The table below lists the outward shift of the neighbours, maximum shift of a host atom and maximum gap near the Fermi level of 8 point defects in crystals that contain tellurium, all calculated with LDA in SIESTA 5.4.2.

```
crystal      crystal structure                                                defect  mean outward shift of neighbours (Å)  max. shift of a host atom (Å)  max. gap near the Fermi level (eV)
Mg3Cd3Te2S4                 Pm            Te vacancy (site 1 of 2), cell of 47 atoms                                 -0.45                           0.81                               1.278
Cd2HgTe3                 I-4m2                          Hg vacancy, cell of 29 atoms                                 -0.40                           0.40                               0.489
MgZnCdTe3                 P3m1  Te vacancy (next to 1 Cd and 3 Zn), cell of 23 atoms                                 -0.10                           1.14                               1.264
Ge2SnTe2Se                P3m1            Ge vacancy (6-fold site), cell of 23 atoms                                 -0.01                           0.45                               0.434
BiSbTe3                   R-3m                          Bi vacancy, cell of 29 atoms                                  0.01                           0.36                               0.337
AsPTe3                       –                    P vacancy, sheet, cell of 29 atoms                                  0.01                           0.28                               0.486
Mo2TeSeS2                 P3m1     Te-on-Mo antisite (next to 6 S), cell of 24 atoms                                  0.16                           0.17                               0.288
MoTeSe                   P-6m2    Te-on-Mo antisite (next to 6 Se), cell of 24 atoms                                  0.16                           0.18                               0.291
```

Of the crystals listed, the Te vacancy in Mg3Cd3Te2S4 has the largest maximum gap near the Fermi level (1.278 eV) and the Te-on-Mo antisite in Mo2TeSeS2 the smallest (0.288 eV). As a general trend, a crystal with a larger outward shift of the neighbours tends to have a smaller maximum gap near the Fermi level. The trend does not hold for the Te vacancy in MgZnCdTe3 and the Hg vacancy in Cd2HgTe3. Although the outward shift of the neighbours of the Te vacancy in MgZnCdTe3 is larger (-0.10 Å against -0.40 Å), its maximum gap near the Fermi level of 1.264 eV is larger than the 0.489 eV of the Hg vacancy in Cd2HgTe3. Averaged over the 3 crystals that contain cadmium, the maximum gap near the Fermi level is 1.010 eV. For the remaining crystals it is 0.367 eV.